### Table of calculated density, density of states near the Fermi level and volume per atom for crystals that contain nickel

The table below lists the density, density of states near the Fermi level and volume per atom of 10 crystals that contain nickel, calculated at the LDA level with VASP 6.6.1.

| crystal | structure | density (g/cm³) | DOS within 0.2 eV of the Fermi level (states/eV per atom) | volume per atom (Å³) |
|---|---|---|---|---|
| TiNiSi2 | P4/mmm | 5.540 | 0.5 | 12.193 |
| NiRu2Si6 | P-3m1 | 5.647 | 0.4 | 14.027 |
| AlNiCu | P3m1 | 7.059 | 0.5 | 11.701 |
| CoNi2O3 | Immm | 7.470 | 1.1 | 8.311 |
| HfNiSi2Ge2 | F222 | 8.147 | 0.5 | 14.899 |
| TiNb2NiCu6 | P4mm | 8.845 | 0.8 | 12.647 |
| ZnNiCu2 | P4/mmm | 9.438 | 0.3 | 11.048 |
| ErNiSb | half-Heusler | 9.704 | 3.4 | 19.833 |
| ThNi2H2 | P6/mmm | 10.815 | 0.5 | 10.792 |
| Ni3Pt | Cu3Au type | 13.584 | 1.8 | 11.343 |

The largest volume per atom in the table is found for ErNiSb, at 19.833 Å³, and the smallest for CoNi2O3, at 8.311 Å³. Within this table, the volume per atom and the density show no clear relation to each other. The density of a crystal is its mean atomic mass over its volume per atom. Taking the mass in u and the volume in Å³, the density in g/cm³ is this ratio times 1.6605.